# Calculated density of states near the Fermi level and degree of spin polarisation near the Fermi level of crystals that contain palladium

The table lists 11 crystals that contain palladium with their density of states near the Fermi level and degree of spin polarisation near the Fermi level. We calculate all values with PBEsol in Quantum ESPRESSO.

```
crystal            DOS within 0.2 eV of the Fermi level (states/eV per atom)  degree of spin polarisation (%)
NiPd3 (C2/c)                                                             1.6                             64.4
Fe3PdN (Pm-3m)                                                           0.8                             62.6
Co2PdPt (C2/m)                                                           1.0                             69.5
CoNi6Pd (R-3m)                                                           1.6                             73.2
Ni3Pd2 (C2/m)                                                            1.6                             80.1
Fe2Co3Pd3 (P4mm)                                                         0.8                             60.2
FePd3 (C2/m)                                                             0.9                             61.0
CoNiPd (P-3m1)                                                           1.2                             72.1
Co3Pd (Pmmm)                                                             1.0                             73.1
Ni5Pd2 (C2/m)                                                            1.6                             81.3
Mn2Ni4AuPd (Pmmm)                                                        0.8                             25.6
```

Crystals with a higher density of states near the Fermi level mostly have a higher degree of spin polarisation near the Fermi level as well. An exception is NiPd3 against Co3Pd: NiPd3 has the higher density of states near the Fermi level of the two (1.6 states/eV per atom against 1.0 states/eV per atom), yet its degree of spin polarisation near the Fermi level of 64.4 % is lower than that of Co3Pd (73.1 %). The degree of spin polarisation near the Fermi level ranges from 25.6 % for Mn2Ni4AuPd to 81.3 % for Ni5Pd2.